# How films that contain molybdenum compare in density of states near the Fermi level and work function

The table below lists the density of states near the Fermi level and work function of 8 films that contain molybdenum, all calculated with vdW-DF-cx in SIESTA. The crystal structures were relaxed beforehand with PBE, a different method from the one used for these values.

```
crystal          crystal structure    film  DOS within 0.2 eV of the Fermi level (states/eV per atom)  work function (eV)
W3MoSi8(010)                  Immm   7.9 Å                                                       0.62                 4.5
VMo4(010)                     Fmmm   8.9 Å                                                       0.94                 4.4
TiMoSi2Ge2(100)                 C2   8.4 Å                                                       0.54                 4.3
Al4RuMo(100)                  Cmmm   4.5 Å                                                       0.92                 4.3
TiMoN2(10-10)                P-3m1   5.0 Å                                                       0.53                 4.2
MoN(11-20)                P6_3/mmc   4.3 Å                                                       0.46                 4.0
WMo(100)                      Cmmm   9.5 Å                                                       1.00                 3.5
WMoC(010)                 P2_12_12  10.5 Å                                                       0.70                 3.4
```

No crystal in the table exceeds the work function of W3MoSi8(010), at 4.5 eV, and none falls below that of WMoC(010), at 3.4 eV. Knowing the density of states near the Fermi level of a crystal here tells you little about its work function. On average, the work function is 3.8 eV for the 3 crystals that contain tungsten and 4.2 eV for the others.